Crystals that contain silicon: maximum zone-centre phonon frequency without LO shift, density, volume per atom and minimum optical phonon frequency

Table lists 11 crystals that contain silicon with maximum zone-centre phonon frequency without LO shift, density, volume per atom and minimum optical phonon frequency, calculated with HISS in the unnamed code.

| crystal | structure | max. phonon at Γ, no LO shift (cm⁻¹) | density (g/cm³) | volume per atom (Å³) | min. optical phonon at Γ (cm⁻¹) |
|---|---|---|---|---|---|
| Zn2SiSnO6 | R3 | 820.74 | 6.46 | 9.598 | 109.50 |
| Ti2SiGeO8 | I-4m2 | 1021.90 | 4.57 | 9.834 | 116.76 |
| SiGeSn2O8 | I-4m2 | 997.55 | 6.02 | 10.711 | 108.40 |
| Hf2SiGeO8 | I-4m2 | 1018.21 | 7.32 | 11.077 | 141.12 |
| Zr2SiGeO8 | I-4m2 | 1007.63 | 5.09 | 11.178 | 137.31 |
| WSi2 | I4/mmm | 462.25 | 10.07 | 13.189 | 272.01 |
| Re3Si | Pm-3n | 314.96 | 17.58 | 13.856 | -61.07 |
| TiSi | NiAs type | 451.02 | 4.36 | 14.467 | 178.07 |
| Zn2Si | antifluorite | 236.78 | 5.20 | 16.905 | 141.24 |
| SiGePb6O2 | P4/mmm | 371.40 | 9.46 | 24.149 | -96.11 |
| BaSi2 | CdI2 type | 427.02 | 4.23 | 25.332 | 141.12 |

Crystals with a larger volume per atom mostly have a lower maximum zone-centre phonon frequency without LO shift. Counterexample: volume per atom of Hf2SiGeO8 is larger than that of Zn2SiSnO6 (11.077 Å³, 9.598 Å³), yet the maximum zone-centre phonon frequency without LO shift of Hf2SiGeO8 is higher (1018.21 cm⁻¹, 820.74 cm⁻¹). One more deviation concerns BaSi2 and Re3Si. Of the two, BaSi2 has the larger volume per atom, 25.332 Å³ to 13.856 Å³. Its maximum zone-centre phonon frequency without LO shift (427.02 cm⁻¹) is nevertheless higher than that of Re3Si (314.96 cm⁻¹). Replacing one element down its group does not move the volume per atom consistently: Ti2SiGeO8 9.834 Å³, Zr2SiGeO8 11.178 Å³, Hf2SiGeO8 11.077 Å³. BaSi2 has the largest volume per atom in the table, 25.332 Å³. Zn2SiSnO6 has the smallest, 9.598 Å³. In the table below, a negative phonon frequency stands for an imaginary one. Where such a value appears, the structure is not stable as given. These calculations do not show whether all of these crystals can be made. Some exist only on paper.